For 13 films with (11-20) faces, we calculated the ionisation energy, minimum direct gap and electron affinity with revPBE+D3(BJ), using CP2K 2026.2, and collect the results in the following table. The crystal structures used here had been relaxed beforehand with PBE.

| crystal | crystal structure | film | ionisation energy (eV) | minimum direct gap (eV) | electron affinity (eV) |
|---|---|---|---|---|---|
| InBP2(11-20) | R3m | 7.4 Å | 4.9 | 0.825 | 4.3 |
| GaIn4Sb3As2(11-20) | R3m | 4.5 Å | 4.9 | 1.500 | 3.7 |
| CdTe(11-20) | wurtzite | 11.7 Å | 4.9 | 1.544 | 3.4 |
| Si2GeC(11-20) | R3m | 3.6 Å | 5.1 | 1.061 | 4.2 |
| Cs2RbKI4(11-20) | – | 11 Å, K at the surface | 5.2 | 3.587 | 1.6 |
| InAlN2(11-20) | P3m1 | 10.0 Å | 5.2 | 1.059 | 4.2 |
| Cs2RbNaI4(11-20) | – | 11 Å, Na at the surface | 5.3 | 3.551 | 1.7 |
| AlB3N4(11-20) | P3m1 | 5.4 Å | 5.4 | 2.611 | 2.9 |
| InN(11-20) | wurtzite | 3.6 Å | 5.4 | 1.370 | 4.2 |
| Al2AsP(11-20) | R3m | 7.9 Å | 5.5 | 1.626 | 4.1 |
| ZnCdSe2(11-20) | R3m | 4.2 Å | 5.7 | 2.326 | 3.4 |
| LaGaO3(11-20) | R-3c | 8.4 Å | 6.0 | 2.658 | 3.4 |
| AlH3(11-20) | R-3c | 11.2 Å | 6.7 | 2.140 | 4.9 |

In most cases, a larger minimum direct gap goes together with a smaller electron affinity. A comparison of AlH3(11-20) with GaIn4Sb3As2(11-20) runs against this tendency: AlH3(11-20) has a larger minimum direct gap (2.140 eV against 1.500 eV), and yet its electron affinity, 4.9 eV, is larger than the 3.7 eV of GaIn4Sb3As2(11-20). The minimum direct gap ranges from 0.825 eV for InBP2(11-20) to 3.587 eV for Cs2RbKI4(11-20).